**Calculated surface energy and density of states near the Fermi level of films that contain silicon**

We calculated the surface energy and density of states near the Fermi level of 18 films that contain silicon with PBE, using VASP. The results are collected in the table.

| crystal | crystal structure | film | surface energy (J/m²) | DOS within 0.2 eV of the Fermi level (states/eV per atom) |
|---|---|---|---|---|
| NiPtSi(11-20) | P3m1 | 5.8 Å | 1.7 | 0.7 |
| NiPdSiGe(010) | P2_1/m | 5.2 Å | 1.2 | 0.4 |
| TiVCo2Si2(100) | Pmn2_1 | 5.4 Å | 2.7 | 1.1 |
| TiSi2(100) | Cmcm | 8.9 Å | 2.0 | 0.6 |
| CoNiSi4(101) | P4/mmm | 12.4 Å | 1.3 | 0.3 |
| CoRuSi2(110) | P4/mmm | 4.1 Å | 1.4 | 0.8 |
| Si2Ge3Pb(11-20) | P3m1 | 6.2 Å | 0.6 | 0.4 |
| MoSiC2(11-20) | P3m1 | 9.4 Å | 1.9 | 0.4 |
| MoSiGe(100) | I4mm | 11.5 Å | 2.2 | 0.6 |
| CoNi2Si6(100) | Immm | 3.8 Å | 1.4 | 0.3 |
| Pt2SiGe(100) | Pmma | 7.5 Å | 0.6 | 0.3 |
| Ni3W2Si(10-10) | P6_3/mmc | 4.1 Å | 2.8 | 1.3 |
| Co2Si(100) | Pnma | 7.3 Å | 2.3 | 1.1 |
| Ti2CoNiSi2(100) | Pmn2_1 | 5.5 Å | 2.5 | 1.0 |
| TiCoSi(001) | Pnma | 10.4 Å | 2.7 | 1.1 |
| TiTaSi2(11-20) | R-3m | 3.6 Å | 1.8 | 0.6 |
| MoSi3C4(11-20) | P3m1 | 7.8 Å | 2.3 | 0.3 |
| HfTiSi2(100) | Pmn2_1 | 5.6 Å | 1.9 | 0.5 |

If we separate the 4 crystals that contain germanium from the rest, their mean surface energy is 1.1 J/m², against 2.0 J/m² for the rest. There is a tendency for the density of states near the Fermi level to be higher when the surface energy is higher. Compare MoSi3C4(11-20) with CoRuSi2(110). The surface energy of MoSi3C4(11-20) is higher (2.3 J/m² against 1.4 J/m²), while its density of states near the Fermi level is lower (0.3 states/eV per atom against 0.8 states/eV per atom), contrary to the tendency.